Surface energy and mean nearest-neighbour distance for films that contain selenium: calculated values

For 7 films that contain selenium, we calculated surface energy and mean nearest-neighbour distance with MACE-MPA-0 as implemented in MACE 0.3.16, and the results are collected below.

| crystal | crystal structure | film | surface energy (J/m²) | mean nearest-neighbour distance (Å) |
|---|---|---|---|---|
| SnSe2(11-20) | P6_222 | 10.0 Å | 0.233 | 2.5473 |
| Ta4GaSe8(001) | F-43m | 5.2 Å | 0.243 | 2.5243 |
| ZnAlAsSe(11-20) | R3m | 4.0 Å | 0.436 | 2.4080 |
| CdSnSe2(110) | P4/mmm | 8.7 Å | 0.203 | 2.8463 |
| PbSe2(100) | I4/mcm | 6.4 Å | 0.192 | 2.6183 |
| RuSe2(100) | Pnnm | 9.8 Å | 1.368 | 2.4144 |
| Sn3TeSeS(11-20) | P3m1 | 6.4 Å | 0.328 | 2.7272 |

The surface energy runs from 0.192 J/m² for PbSe2(100) up to 1.368 J/m² for RuSe2(100). As a rule, crystals with a higher surface energy here have a smaller mean nearest-neighbour distance, though not every pair follows it. The tendency does not hold for Sn3TeSeS(11-20) compared with SnSe2(11-20). Although the surface energy of Sn3TeSeS(11-20) is higher, at 0.328 J/m² against 0.233 J/m², its mean nearest-neighbour distance of 2.7272 Å is larger than the 2.5473 Å of SnSe2(11-20).